For 12 crystals that contain copper, Debye temperature, formation energy, bulk modulus and Young's modulus were calculated with PET-OMat-S using UPET 0.3.1. The results are listed below.

```
crystal	structure	elastic Debye temperature (K)	formation energy (eV/atom)	bulk modulus (GPa)	Young's modulus (GPa)
CdCuS2	P-4m2	210.5	-0.343	64.5	39
GaCu6Bi	Pmm2	205.1	0.071	95.2	58
TiCuAg2	P3m1	224.6	0.069	99.6	66
Ti2CoCu	Pm	271.9	-0.215	140.9	69
CdCuSb	half-Heusler	222.3	0.004	70.2	70
Lu2Ga8Cu	P4/mmm	256.0	-0.372	71.3	86
Cu5RhMo2	Amm2	304.8	0.254	175.2	122
TiVMnCu	P4mm	364.9	-0.122	157.9	124
Al2Ni2Cu3	R3m	388.0	-0.125	134.2	134
CoCu2	I4/mmm	366.6	0.118	160.1	147
Nb2Co2CuAg	Pmna	363.3	0.195	163.6	170
Ni6Cu2C	Fm-3m	441.8	-0.003	197.6	193
```

The highest Debye temperature in the table belongs to Ni6Cu2C at 441.8 K, the lowest to GaCu6Bi at 205.1 K. Young's modulus generally follows Debye temperature: crystals whose Debye temperature is higher mostly have a higher Young's modulus. Compare Al2Ni2Cu3 and Nb2Co2CuAg: Al2Ni2Cu3 has the higher Debye temperature (388.0 K, 363.3 K), yet its Young's modulus of 134 GPa is lower than that of Nb2Co2CuAg, 170 GPa.